## Computed volume per atom and density for a set of crystals of space group Cm that contain copper

The following table reports calculated volume per atom and density for 11 crystals of space group Cm that contain copper, obtained with PBEsol in VASP 6.6.1. Unlike the other columns, the mean atomic mass does not result from the calculations and is obtained from the formula alone.

| crystal | volume per atom (Å³) | mean atomic mass (u) | density (g/cm³) |
|---|---|---|---|
| Cs2Cu2Br3Cl3 | 28.03 | 74 | 4.38 |
| Rb2Cu2Br3Cl3 | 25.67 | 64 | 4.17 |
| TaCu3As2I2 | 23.77 | 97 | 6.77 |
| In3CuSn | 22.74 | 105 | 7.69 |
| CuAu2Sn3 | 21.14 | 136 | 10.65 |
| HfCu | 16.37 | 121 | 12.28 |
| Ba3SrCu4O8 | 15.62 | 55 | 5.86 |
| TaNb2Al7Cu | 15.58 | 56 | 6.00 |
| Al5CoCu | 14.02 | 37 | 4.36 |
| CdCu3O4 | 12.05 | 46 | 6.32 |
| Zn2CuO3 | 11.62 | 40 | 5.77 |

Among the crystals considered, HfCu has the highest density (12.28 g/cm³), whereas Rb2Cu2Br3Cl3 has the lowest density (4.17 g/cm³). For the majority of entries, a crystal whose density is higher than that of another also has a higher mean atomic mass. For CdCu3O4 and Cs2Cu2Br3Cl3 the trend is reversed: CdCu3O4 has the higher density of the two (6.32 g/cm³ against 4.38 g/cm³), while its mean atomic mass is lower (46 u against 74 u). Although the atoms in Cs2Cu2Br3Cl3 are heavier than those in CdCu3O4, each occupies more space, 28.03 Å³ compared with 12.05 Å³. Density being mean atomic mass over volume per atom, this larger volume is what makes Cs2Cu2Br3Cl3 the less dense crystal.